### Maximum atomic spin moment and maximum gap near the Fermi level computed for point defects in crystals that contain nitrogen

The following table gives calculated values of maximum atomic spin moment and maximum gap near the Fermi level for 12 point defects in crystals that contain nitrogen. All calculations used TPSS and were run in VASP 6.6.1. Before the calculations, each structure was relaxed using PBEsol.

| crystal | crystal structure | defect | max. spin moment of an atom (μB) | max. gap near the Fermi level (eV) |
|---|---|---|---|---|
| Si3Ge3N8 | C2 | N vacancy (site 4 of 4), cell of 27 atoms | 0.18 | 1.0 |
| AlN | rock salt | Sn-doped, cell of 54 atoms | 0.33 | 3.7 |
| Sn3N4 | Fd-3m | In-doped, cell of 28 atoms | 0.10 | 0.5 |
| SiGeSnN4 | Cc | Ga-doped, cell of 28 atoms | 0.13 | 1.7 |
| Ge3N4 | P6_3/m | N interstitial, cell of 29 atoms | 0.32 | 0.6 |
| ScGaInN3 | Imm2 | Ga vacancy, −2.4% biaxial strain in the (001) plane, cell of 29 atoms | 0.51 | 0.7 |
| Si3N4 | I-43d | Si vacancy, cell of 27 atoms | 0.46 | 3.2 |
| InAlN2 | P3m1 | Al vacancy, cell of 35 atoms | 0.46 | 0.5 |
| AlB3N4 | Amm2 | N vacancy (next to 4 B), cell of 47 atoms | 0.24 | 1.8 |
| Si2GeN4 | P2_1/m | S-doped, cell of 28 atoms | 0.09 | 1.8 |
| BN | Cmc2_1 | Si-doped, +1.6% biaxial strain in the (11-20) plane, cell of 32 atoms | 0.18 | 2.8 |
| AlBN2 | P-4m2 | B vacancy, cell of 63 atoms | 0.39 | 2.7 |

Within this set, the maximum atomic spin moment does not follow the maximum gap near the Fermi level in any clear way.